### Band gap and mean nearest-neighbour distance of crystals of space group R3m that contain arsenic

The following table covers 9 crystals of space group R3m that contain arsenic. Their band gap and mean nearest-neighbour distance are not measured values but results of r2SCAN calculations that I carried out with VASP.

```
crystal     band gap (eV)  mean nearest-neighbour distance (Å)
Ga7As5P2             1.22                                 2.41
ZnGa4As4S            1.02                                 2.41
Al7As5P2             1.73                                 2.42
Ga3In2As5            0.19                                 2.50
AlGa3TlAs5           0.00                                 2.47
B5Sb2AsP2            0.54                                 2.04
InCdAsTe             0.00                                 2.69
In7As5P2             0.28                                 2.61
AlBiAsP              0.00                                 2.54
```

Crystals with a larger mean nearest-neighbour distance mostly have a smaller band gap. Compared with B5Sb2AsP2, Al7As5P2 has a larger mean nearest-neighbour distance, 2.42 Å against 2.04 Å. Its band gap, however, is larger: 1.73 eV for Al7As5P2 and 0.54 eV for B5Sb2AsP2. A similar mean nearest-neighbour distance need not mean a similar band gap. ZnGa4As4S and Al7As5P2 have mean nearest-neighbour distances of 2.41 Å and 2.42 Å, but band gaps of 1.02 eV and 1.73 eV.